We consider 12 crystals that contain lanthanum. Their band gap and effective electron mass were calculated at the PBE level with FLEUR and are listed in the table. Only the mean atomic mass is not a computed quantity here, as it is determined by the formula.

| crystal | band gap (eV) | electron mass (mₑ) | mean atomic mass (u) |
|---|---|---|---|
| LaYAl2O6 (R32) | 4.54 | 1.323 | 37.8 |
| LaF3 (Fm-3m) | 4.95 | 7.093 | 49.0 |
| SrLaZnSbO6 (F-43m) | 2.08 | 0.264 | 51.0 |
| LaGa2BiO6 (R3) | 2.96 | 0.668 | 58.3 |
| KLaTi2O6 (Amm2) | 2.09 | 0.958 | 37.0 |
| La2LuYO6 (P3m1) | 4.05 | 1.113 | 63.8 |
| LaSc2BiO6 (R32) | 1.89 | 0.512 | 53.4 |
| LaLuSc2O6 (R32) | 3.79 | 0.697 | 50.0 |
| LaAl2BiO6 (R32) | 2.69 | 0.332 | 49.8 |
| LaSc2AlN4 (P2/m) | 0.39 | 0.279 | 39.0 |
| LaYSc2O6 (P-3m1) | 3.26 | 0.980 | 41.4 |
| La2CdS4 (spinel) | 1.15 | 0.253 | 74.1 |

Among these crystals, LaF3 has the largest effective electron mass, 7.093 mₑ, and La2CdS4 the smallest, 0.253 mₑ. As a rule, though not without exceptions, the crystals with the larger effective electron masses also show the larger band gaps. Compared with LaGa2BiO6, KLaTi2O6 has a larger effective electron mass (0.958 mₑ versus 0.668 mₑ) but a band gap that is smaller (2.09 eV versus 2.96 eV), contrary to the general tendency. The 9 crystals that contain oxygen have a mean effective electron mass of 0.761 mₑ, the others one of 2.542 mₑ.